The effective hole mass and minimum direct gap listed here for 10 crystals that contain antimony are calculated values (HSE06, VASP 6.6.1). The mean atomic mass is taken from the formula, not computed.

<table>
<tr><th>crystal</th><th>hole mass (mₑ)</th><th>mean atomic mass (u)</th><th>minimum direct gap (eV)</th></tr>
<tr><td>SbNO (I2_12_12_1)</td><td>3.613</td><td>50.6</td><td>2.973</td></tr>
<tr><td>Na2BiSbO4 (C2)</td><td>1.287</td><td>55.1</td><td>2.210</td></tr>
<tr><td>HfIrSb (half-Heusler)</td><td>0.296</td><td>164.2</td><td>1.848</td></tr>
<tr><td>B8SbAsP6 (Amm2)</td><td>0.276</td><td>29.3</td><td>1.839</td></tr>
<tr><td>AgSbSeS (R3m)</td><td>0.242</td><td>85.2</td><td>1.312</td></tr>
<tr><td>Al6SbAs4P (P3m1)</td><td>0.290</td><td>51.2</td><td>1.264</td></tr>
<tr><td>InAlSb2 (P3m1)</td><td>0.153</td><td>96.3</td><td>1.085</td></tr>
<tr><td>MgGeSb2 (I-42d)</td><td>0.140</td><td>85.1</td><td>0.943</td></tr>
<tr><td>GaCdSbSe (R3m)</td><td>0.124</td><td>95.7</td><td>0.888</td></tr>
<tr><td>AlIn6Sb7 (R3)</td><td>0.079</td><td>112.0</td><td>0.563</td></tr>
</table>

The effective hole mass is largest for SbNO (3.613 mₑ) and smallest for AlIn6Sb7 (0.079 mₑ). A larger minimum direct gap generally goes with a larger effective hole mass here, though not in every case. Not every pair fits. Although the minimum direct gap of B8SbAsP6 is larger than that of Al6SbAs4P (1.839 eV, 1.264 eV), its effective hole mass, 0.276 mₑ, is smaller than the 0.290 mₑ of Al6SbAs4P.